I calculated the elastic constant C44, Young's modulus, Debye temperature and Poisson's ratio of 9 crystals that contain oxygen with SevenNet-l3i5 in SevenNet, and the table below lists the results.

```
crystal                    C44 (GPa)  Young's modulus (GPa)  elastic Debye temperature (K)  Poisson's ratio
ZnCdO2 (P3m1)                     21                  71.73                          286.5             0.39
ScInCu2O4 (P-3m1)                 20                 103.07                          373.3             0.36
MgSc3O (Pm-3m)                    44                  99.55                          433.1             0.34
Ca4ZrO6 (R-3c)                    43                 100.80                          444.5             0.30
SrZrO3 (cubic perovskite)         68                 217.42                          554.1             0.26
ScGa3O6 (R3)                      65                 194.12                          554.8             0.32
AlIrO4 (I4_1md)                  119                 275.18                          566.8             0.31
Ca2TiNbO6 (P4/mmm)                52                 191.77                          597.7             0.32
LuAl3O6 (R3)                      99                 258.15                          637.7             0.27
```

Where the Young's modulus is higher, the elastic constant C44 tends to be higher too, with some exceptions. An exception I find is ScInCu2O4, whose Young's modulus (103.07 GPa) is higher than that of MgSc3O (99.55 GPa) while its elastic constant C44 (20 GPa) is lower than that of MgSc3O (44 GPa). Of all entries, AlIrO4 comes out with the highest elastic constant C44 (119 GPa), while ScInCu2O4 has the lowest (20 GPa).